## Computed minimum optical phonon frequency, longitudinal speed of sound and maximum zone-centre phonon frequency without LO shift of crystals of space group P1

The minimum optical phonon frequency, longitudinal speed of sound and maximum zone-centre phonon frequency without LO shift shown here for 10 crystals of space group P1 were obtained by calculation, with MACE-MPA-0 as the method and MACE 0.3.16 as the program.

```
crystal,min. optical phonon at Γ (cm⁻¹),longitudinal speed of sound (km/s),"max. phonon at Γ, no LO shift (cm⁻¹)"
ScTiInSiO7,106,7.04,919
ZrHf3O8,110,6.06,694
Li2Ga2SiGe3O12,69,5.89,961
Li2In2SiGe3O12,88,5.73,928
KNa7B4O10,72,5.50,1301
Na7AgB4O10,62,5.16,1299
Si3GeP4SeO,60,5.14,807
ZrHf2Ge3N8,71,4.96,706
HfW3Se8,58,3.69,228
HfV3Se8,53,3.56,217
```

No crystal in the table exceeds ScTiInSiO7 in longitudinal speed of sound, which reaches 7.04 km/s there, and none falls below HfV3Se8, at 3.56 km/s. The minimum optical phonon frequency and the longitudinal speed of sound tend to move together. A higher minimum optical phonon frequency usually comes with a higher longitudinal speed of sound, but not in every case.

KNa7B4O10 does not fit this tendency: its minimum optical phonon frequency is higher than that of Li2Ga2SiGe3O12 (72 cm⁻¹ against 69 cm⁻¹), yet its longitudinal speed of sound is lower (5.50 km/s against 5.89 km/s). Grouping by whether they contain oxygen, we find a mean longitudinal speed of sound of 5.79 km/s for the 7 that do and 4.07 km/s for those that do not.